The following table gathers calculated minimum direct gaps for 12 crystals that contain aluminium. The calculations were performed in SIESTA at the vdW-DF level. All structures had been relaxed beforehand at the PBE level. The mean atomic mass is not a result of the calculations but follows directly from the chemical formula. Not all of these crystals need be obtainable in practice, and calculations of this sort cannot settle the matter. Some exist only on paper.

```
crystal,structure,minimum direct gap (eV),mean atomic mass (u)
AlInO3,I4/mcm,0.84,38.0
Sc2AlIn3N6,P2/m,0.99,45.4
LaTa2AlS8,Cm,1.03,65.4
Al5Ga2AsN8,P-42m,1.18,28.8
AlInCdO4,Imma,1.58,45.5
AlInO3,R-3c,2.15,38.0
Al5Ga2InN8,P-42m,2.68,31.3
Al3InO6,Cm,2.75,29.2
ScAlO3,I4/mcm,2.81,24.0
Mg3Al2N4,C2/c,2.91,20.3
ScAl3O6,Cm,4.36,22.2
Al2O3,R-3c,6.04,20.4
```

In most cases, the crystal with the higher mean atomic mass of a given pair is the one with the smaller minimum direct gap. Compare AlInCdO4 with AlInO3 (I4/mcm). With 45.5 u against 38.0 u, AlInCdO4 has a higher mean atomic mass, yet its minimum direct gap of 1.58 eV is larger than the 0.84 eV of AlInO3 (I4/mcm). The minimum direct gap ranges from 0.84 eV for AlInO3 (I4/mcm) to 6.04 eV for Al2O3. Mg3Al2N4 and Al2O3 have almost the same mean atomic mass (20.3 u and 20.4 u), but clearly different minimum direct gaps: 2.91 eV and 6.04 eV.